# Comparison of crystals of space group R-3m by density of states near the Fermi level, Poisson's ratio and formation energy

Calculated values of density of states near the Fermi level, Poisson's ratio and formation energy for 11 crystals of space group R-3m are collected in the table. All calculations used r2SCAN and were run in VASP 6.6.1.

```json
[
  {"crystal": "AlPt", "DOS within 0.2 eV of the Fermi level (states/eV per atom)": 0.3, "Poisson's ratio": 0.35, "formation energy (eV/atom)": -0.839},
  {"crystal": "YHg", "DOS within 0.2 eV of the Fermi level (states/eV per atom)": 0.7, "Poisson's ratio": 0.32, "formation energy (eV/atom)": -0.470},
  {"crystal": "AuSn", "DOS within 0.2 eV of the Fermi level (states/eV per atom)": 0.4, "Poisson's ratio": 0.41, "formation energy (eV/atom)": -0.113},
  {"crystal": "AlAu", "DOS within 0.2 eV of the Fermi level (states/eV per atom)": 0.3, "Poisson's ratio": 0.42, "formation energy (eV/atom)": -0.289},
  {"crystal": "TaPd", "DOS within 0.2 eV of the Fermi level (states/eV per atom)": 0.9, "Poisson's ratio": 0.36, "formation energy (eV/atom)": -0.109},
  {"crystal": "SiSn", "DOS within 0.2 eV of the Fermi level (states/eV per atom)": 0.2, "Poisson's ratio": 0.28, "formation energy (eV/atom)": 0.255},
  {"crystal": "AlNi", "DOS within 0.2 eV of the Fermi level (states/eV per atom)": 0.4, "Poisson's ratio": 0.31, "formation energy (eV/atom)": -0.418},
  {"crystal": "NbPt", "DOS within 0.2 eV of the Fermi level (states/eV per atom)": 0.7, "Poisson's ratio": 0.35, "formation energy (eV/atom)": -0.373},
  {"crystal": "Ir3Pb2Se2", "DOS within 0.2 eV of the Fermi level (states/eV per atom)": 0.3, "Poisson's ratio": 0.29, "formation energy (eV/atom)": -0.092},
  {"crystal": "TlAgO2", "DOS within 0.2 eV of the Fermi level (states/eV per atom)": 0.2, "Poisson's ratio": 0.41, "formation energy (eV/atom)": -0.586},
  {"crystal": "CoPdO2", "DOS within 0.2 eV of the Fermi level (states/eV per atom)": 0.1, "Poisson's ratio": 0.32, "formation energy (eV/atom)": -1.098}
]
```

The Poisson's ratio ranges from 0.28 for SiSn to 0.42 for AlAu. Knowing the formation energy of a crystal in this set says little about its Poisson's ratio.